Calculated density of states near the Fermi level and change in volume per atom of magnesium-doped crystals

Using the unnamed code with PBE, I calculated the density of states near the Fermi level and change in volume per atom of 11 magnesium-doped crystals, and these are the values.

\begin{tabular}{lrrrr}
\hline
crystal & crystal structure & defect & DOS within 0.4 eV of the Fermi level (states/eV per atom) & change in volume (\%) \\
\hline
InAg3O2 & R-3m & Mg-doped, cell of 24 atoms & 0.17 & -2.35 \\
Si2GeSn & R3m & Mg-doped, cell of 28 atoms & 0.16 & -1.58 \\
Si5Ge3Sn6 & Cm & Mg-doped, cell of 28 atoms & 0.17 & -1.26 \\
InAg6Sn & Pmm2 & Mg-doped, cell of 32 atoms & 0.30 & -1.23 \\
Ga4In2Sb5P & Pm & Mg-doped, cell of 24 atoms & 0.16 & -0.93 \\
Ti2CdPb & Pmmm & Mg-doped, cell of 32 atoms & 0.93 & -0.03 \\
NaSc2AgTe2Se2 & P4/mmm & Mg-doped, cell of 32 atoms & 0.26 & 0.15 \\
Ti3Co2NiSi3 & Amm2 & Mg-doped, cell of 36 atoms & 0.74 & 0.49 \\
TiTa2NbC4 & R3m & Mg-doped, cell of 32 atoms & 0.31 & 0.65 \\
Ti3MoSi8 & Imm2 & Mg-doped, cell of 60 atoms & 0.40 & 0.78 \\
Co2NiS4 & I4\_1/amd & Mg-doped, cell of 28 atoms & 0.66 & 3.34 \\
\hline
\end{tabular}

For the 4 crystals that contain titanium, the density of states near the Fermi level averages 0.59 states/eV per atom, while the others average 0.27 states/eV per atom. As a tendency, I see a larger change in volume per atom in the crystals whose density of states near the Fermi level is higher. Compared with Mg-doped TiTa2NbC4, Mg-doped Ti2CdPb has a higher density of states near the Fermi level (0.93 states/eV per atom against 0.31 states/eV per atom) and still a change in volume per atom that is smaller (-0.03 % against 0.65 %).